Reading a table of crystals that contain cadmium: formation energy, mean nearest-neighbour distance and band gap

Consider the following 10 crystals that contain cadmium. Their formation energy, mean nearest-neighbour distance and band gap were calculated using VASP 6.6.1 at the LDA level, and the results are given in the table. We should add that the mean atomic mass comes from the formula of each crystal rather than from the calculations.

| crystal | formation energy (eV/atom) | mean atomic mass (u) | mean nearest-neighbour distance (Å) | band gap (eV) |
|---|---|---|---|---|
| Cd3HgTe4 (Pm-3m) | -0.2053 | 131.03 | 2.9750 | 0.0 |
| Sm2YZn4Cd (R-3m) | -0.2825 | 95.44 | 2.9512 | 0.0 |
| Cd2SbBr (P3m1) | -0.2682 | 106.62 | 2.7420 | 0.0 |
| CaY4CdSe8 (F-43m) | -1.6930 | 81.42 | 2.7147 | 1.1 |
| CdPbSe2 (P3m1) | -0.3620 | 119.39 | 2.6757 | 0.7 |
| ZnCd3Se2S2 (Cmm2) | -0.6336 | 78.08 | 2.4189 | 0.8 |
| Zn5CdS5O (P3m1) | -0.8960 | 51.30 | 2.2287 | 0.5 |
| CaCdSn2O4 (Pm) | -1.8359 | 56.74 | 2.1241 | 0.8 |
| GaInCd3GeO8 (Cm) | -1.6392 | 51.60 | 1.9957 | 0.5 |
| V4BeCdO8 (F-43m) | -2.5061 | 32.37 | 1.8688 | 0.0 |

The highest formation energy in the table belongs to Cd3HgTe4, at -0.2053 eV/atom, and the lowest to V4BeCdO8, at -2.5061 eV/atom. The mean nearest-neighbour distance and the formation energy broadly rise together: the crystals with a larger mean nearest-neighbour distance are, for the most part, those with a higher formation energy. This does not hold for every pair. Although the mean nearest-neighbour distance of CaY4CdSe8 (2.7147 Å) is larger than that of ZnCd3Se2S2 (2.4189 Å), the formation energy of CaY4CdSe8 is lower: -1.6930 eV/atom against -0.6336 eV/atom. Splitting the table, the mean formation energy is -1.7193 eV/atom for the 4 crystals that contain oxygen and -0.5741 eV/atom for the remaining ones. Although Cd2SbBr and CaY4CdSe8 share practically the same mean nearest-neighbour distance (2.7420 Å, 2.7147 Å), their formation energies of -0.2682 eV/atom and -1.6930 eV/atom are clearly apart. These calculations say nothing about whether each crystal can be made, and a number of them exist only on paper.